A survey of crystals that contain oxygen: computed effective electron mass, band gap, effective hole mass and mean nearest-neighbour distance

The following table reports calculated values of the effective electron mass, band gap, effective hole mass and mean nearest-neighbour distance for 6 crystals that contain oxygen, obtained at the rVV10 level in the unnamed plane-wave code.

| crystal | structure | electron mass (mₑ) | band gap (eV) | hole mass (mₑ) | mean nearest-neighbour distance (Å) |
|---|---|---|---|---|---|
| H4CN2O | Pnma | 0.89 | 4.89 | 3.6 | 1.086 |
| Y2Ge2O5 | P-3m1 | 0.41 | 0.76 | 1.8 | 2.317 |
| HfTi2Ge3O9 | P4mm | 0.43 | 1.54 | 0.7 | 1.975 |
| GeSnO2 | Cmc2_1 | 0.43 | 1.51 | 1.1 | 1.998 |
| MgGe2SnO4 | Amm2 | 0.54 | 1.26 | 1.4 | 2.040 |
| Cr3WO12 | Pm | 1.82 | 1.14 | 2.3 | 1.689 |

Of the crystals in the table, Y2Ge2O5 has the largest mean nearest-neighbour distance, at 2.317 Å, while H4CN2O has the smallest, at 1.086 Å. Taken together, the entries show the mean nearest-neighbour distance falling as the effective electron mass grows in most cases, so that a larger effective electron mass mostly goes with a smaller mean nearest-neighbour distance. One departure from the trend concerns MgGe2SnO4 and HfTi2Ge3O9. Although the effective electron mass of MgGe2SnO4 is larger, at 0.54 mₑ compared with 0.43 mₑ, its mean nearest-neighbour distance is larger, 2.040 Å against 1.975 Å.